The following minimum optical phonon frequency, volume per atom and elastic constant C33 of 16 crystals of space group R-3m were calculated with LAMMPS at the EAM level.

| crystal | min. optical phonon at Γ (cm⁻¹) | volume per atom (Å³) | C33 (GPa) |
|---|---|---|---|
| FeCoNi2 | 88 | 11.12 | 305 |
| Fe4Ni3 | 47 | 11.34 | 273 |
| Co3Ni3Cu2 | 94 | 11.43 | 260 |
| Co2Cu3 | 67 | 11.56 | 247 |
| Ni2Cu5 | 51 | 11.61 | 281 |
| Fe5Cu3 | 88 | 11.89 | 233 |
| FeCoPt2 | 51 | 12.78 | 324 |
| Zr2FeNi3 | 119 | 13.50 | 263 |
| Zr2Co3Ni | 108 | 13.77 | 259 |
| Ta6Co7 | 51 | 13.98 | 286 |
| FeCo2Au4 | 30 | 14.58 | 243 |
| Co2Au3 | 40 | 14.74 | 254 |
| Co2Ag3 | 55 | 14.83 | 234 |
| Al2Cu3Ag3 | 54 | 15.37 | 136 |
| Ag5Pt3 | 68 | 15.52 | 224 |
| Zr2Ti3 | 133 | 19.73 | 199 |

The table gives no sign of a systematic relation between minimum optical phonon frequency and elastic constant C33. The minimum optical phonon frequency of Zr2Ti3, 133 cm⁻¹, is the highest minimum optical phonon frequency listed, while that of FeCo2Au4, 30 cm⁻¹, is the lowest minimum optical phonon frequency.